For 13 crystals of space group Pmm2 that contain oxygen, the band gap and maximum zone-centre phonon frequency without LO shift were calculated with PBE in the unnamed code. The values are collected in the following table.

| crystal | band gap (eV) | max. phonon at Γ, no LO shift (cm⁻¹) |
|---|---|---|
| SrCaHf2O6 | 3.7 | 763 |
| Ca2TiSnO6 | 2.6 | 751 |
| SrTi2PbO6 | 2.3 | 749 |
| ScNbPb2O6 | 2.4 | 747 |
| SrCaZr2O6 | 3.4 | 738 |
| SrHf2PbO6 | 3.3 | 734 |
| ZrTiPb2O6 | 2.4 | 729 |
| SrCaSn2O6 | 1.1 | 724 |
| BaSrHfPbO6 | 1.4 | 722 |
| SrZr2PbO6 | 3.4 | 710 |
| TiSnPb2O6 | 1.9 | 701 |
| Zr3NbO8 | 0.0 | 671 |
| LiInTeO | 0.0 | 398 |

The table shows a tendency for the band gap to be larger in crystals whose maximum zone-centre phonon frequency without LO shift is higher. The trend does not hold for SrTi2PbO6 and SrZr2PbO6. Although the maximum zone-centre phonon frequency without LO shift of SrTi2PbO6 is higher, at 749 cm⁻¹ compared with 710 cm⁻¹, its band gap is smaller: 2.3 eV against 3.4 eV. The band gap of SrCaSn2O6 is 1.1 eV and that of SrZr2PbO6 is 3.4 eV, a clear difference, even though their maximum zone-centre phonon frequency without LO shift is nearly equal at 724 cm⁻¹ and 710 cm⁻¹.

The band gaps from PBE usually underestimate the measured ones. Not all of these crystals are necessarily accessible in practice. The calculations do not address this, and some exist only on paper.